### Crystals that contain phosphorus, computed densities of states near the Fermi level

Calculations with r2SCAN+rVV10 in VASP 6.6.1 gave densities of states near the Fermi level for 13 crystals that contain phosphorus. The results are listed below. Before these calculations, the structures had been relaxed with PBE. The mean atomic mass comes from the formula, not from the calculations.

```
crystal    structure  mean atomic mass (u)  DOS within 0.2 eV of the Fermi level (states/eV per atom)
MgNiPCl        I-4m2                 37.36                                                       0.78
TaNb3P4         Cmmm                 72.95                                                       0.70
Cr2GeP         P-6m2                 51.90                                                       0.61
HfTa3P2C2       P3m1                100.91                                                       0.59
Mo2AsP        Pmc2_1                 74.45                                                       0.53
Ga3Sb2P       I4/mmm                 80.61                                                       0.45
MgCuPCl        I-4m2                 38.57                                                       0.41
In2SbP         P-4m2                 95.59                                                       0.38
BP           WC type                 20.89                                                       0.30
WP2           Cmc2_1                 81.93                                                       0.17
In2BiP           R3m                117.40                                                       0.13
Ta2AsP          Imm2                116.95                                                       0.13
Sc2AlP3         Immm                 34.97                                                       0.09
```

The density of states near the Fermi level is highest for MgNiPCl (0.78 states/eV per atom) and lowest for Sc2AlP3 (0.09 states/eV per atom). The mean atomic mass varies without clear relation to the density of states near the Fermi level.